For 9 crystals that contain tellurium, densities of states near the Fermi level as calculated with PBEsol using CP2K. Structures were relaxed beforehand with PBE. Unlike the other columns, mean atomic mass follows directly from the formula.

```
crystal      structure  mean atomic mass (u)  DOS within 0.2 eV of the Fermi level (states/eV per atom)
PdPtTe2           C2/m                139.18                                                       0.51
Pt3Te2Se4         C2/m                128.48                                                       0.29
MnCu2SnTe4       I-42m                101.39                                                       0.26
Zn2CrTe3          Imm2                 94.26                                                       0.41
MnCuTe2           R-3m                 93.42                                                       0.32
MnCrTe2            R3m                 90.53                                                       0.47
AlCuTe2           R-3m                 86.43                                                       0.48
Ag2As2Te3S3         Cm                 84.46                                                       0.35
Nb2TeC            Imm2                 81.36                                                       0.35
```

PdPtTe2 has the highest density of states near the Fermi level (0.51 states/eV per atom), and MnCu2SnTe4 has the lowest density of states near the Fermi level (0.26 states/eV per atom). Density of states near the Fermi level shows no clear dependence on mean atomic mass among these crystals.